Computed effective hole mass, band gap and effective electron mass for crystals that contain gallium

The effective hole mass, band gap and effective electron mass given here for 7 crystals that contain gallium are results of r2SCAN calculations run in VASP 6.6.1. The crystal structures had been relaxed beforehand with a different method, rev-vdW-DF2. The mean atomic mass is fixed by the formula of each crystal.

```
crystal,structure,hole mass (mₑ),band gap (eV),mean atomic mass (u),electron mass (mₑ)
Al2GaBN4,Pmm2,2.2,2.362,23.82,0.345
Ga2Ge2O5,P-3m1,1.1,0.818,40.52,0.904
Ga2PCl,P-6m2,1.0,1.111,51.47,0.828
Al3Ga5N8,Pmm2,0.5,2.304,33.85,0.228
GaInAsCl,R3m,0.3,1.139,73.73,0.565
GaBiTeSe2,Cm,0.3,0.511,112.85,0.338
Ga2B2AsN3,P-6m2,0.2,0.891,34.75,0.208
```

Crystals with a larger band gap tend to have a lower mean atomic mass. Compared with Ga2Ge2O5, GaInAsCl goes against the tendency. Its band gap is larger (1.139 eV against 0.818 eV), but its mean atomic mass is higher (73.73 u against 40.52 u). For the 3 crystals that contain nitrogen, the mean band gap is 1.852 eV, against 0.895 eV for the rest. The largest band gap in the table belongs to Al2GaBN4, at 2.362 eV, and the smallest to GaBiTeSe2, at 0.511 eV.